The table lists the distance to the site's neighbours and substitution energy of 10 phosphorus-doped crystals, all calculated with PBEsol in VASP 6.6.1.

| crystal | crystal structure | defect | mean distance to neighbours (Å) | substitution energy (eV) |
|---|---|---|---|---|
| Ta2NbC3 | P-3m1 | P-doped, cell of 24 atoms | 2.4078 | 1.6 |
| TaCr3CN3 | P3m1 | P-doped, cell of 32 atoms | 2.2875 | 0.5 |
| Ti2MoCN2 | P-6m2 | P-doped, cell of 24 atoms | 2.3164 | 2.5 |
| Sn3Te2Se | P-3m1 | P-doped, −0.75% biaxial strain in the (0001) plane, cell of 24 atoms | 2.8580 | 1.0 |
| ZrHfTaS6 | – | P-doped, sheet, cell of 27 atoms | 2.5124 | 2.0 |
| Cu2ZnSnSe4 | I-4 | P-doped, cell of 32 atoms | 2.4270 | 1.6 |
| HfTeSe | – | P-doped, sheet, cell of 36 atoms | 2.4911 | 1.3 |
| Mg2ZnCdS4 | R3m | P-doped, cell of 32 atoms | 2.4501 | 2.6 |
| TaSiC2 | P6_3mc | P-doped, cell of 32 atoms | 2.2592 | -0.1 |
| InAs | zinc blende | P-doped, cell of 32 atoms | 2.5671 | 0.0 |

Among these crystals, P-doped TaSiC2 has the lowest substitution energy, -0.1 eV, and P-doped Mg2ZnCdS4 the highest, 2.6 eV. Sorting the crystals by distance to the site's neighbours leaves their substitution energy without any recognisable pattern. Here the defects carry no charge, and the energies refer to exchanging atoms with the pure elements.